### Surface energy, band gap and density of states near the Fermi level for a set of films with (100) faces that contain oxygen

We calculated the surface energy, band gap and density of states near the Fermi level of 7 films with (100) faces that contain oxygen with r2SCAN in the unnamed code, and the table summarizes the results.

| crystal | crystal structure | film | surface energy (J/m²) | band gap (eV) | DOS within 0.2 eV of the Fermi level (states/eV per atom) |
|---|---|---|---|---|---|
| Ba2PdO3(100) | Immm | 5.8 Å | 1.37 | 0.0 | 0.5 |
| RuWO4(100) | Cmmm | 10.2 Å | 1.82 | 0.0 | 0.6 |
| NbWO4(100) | Cmmm | 3.5 Å | 1.49 | 0.0 | 0.6 |
| VO2(100) | Pnma | 18.5 Å | 0.50 | 0.0 | 0.3 |
| TiWO4(100) | Cmmm | 13.3 Å | 0.92 | 0.0 | 0.5 |
| Ba2IrO4(100) | I4/mmm | 10.0 Å | 1.06 | 0.0 | 0.6 |
| SrCu2O3(100) | Cmmm | 9.8 Å | 1.03 | 0.0 | 0.5 |

The density of states near the Fermi level and the surface energy tend to go together in this table: a higher density of states near the Fermi level usually comes with a higher surface energy. Ba2IrO4(100) and Ba2PdO3(100) go against this trend. Ba2IrO4(100) has the higher density of states near the Fermi level of the two (0.6 states/eV per atom against 0.5 states/eV per atom), yet its surface energy (1.06 J/m²) is lower than that of Ba2PdO3(100) (1.37 J/m²). Looking at the surface energy column, the largest value is 1.82 J/m² for RuWO4(100) and the smallest is 0.50 J/m² for VO2(100).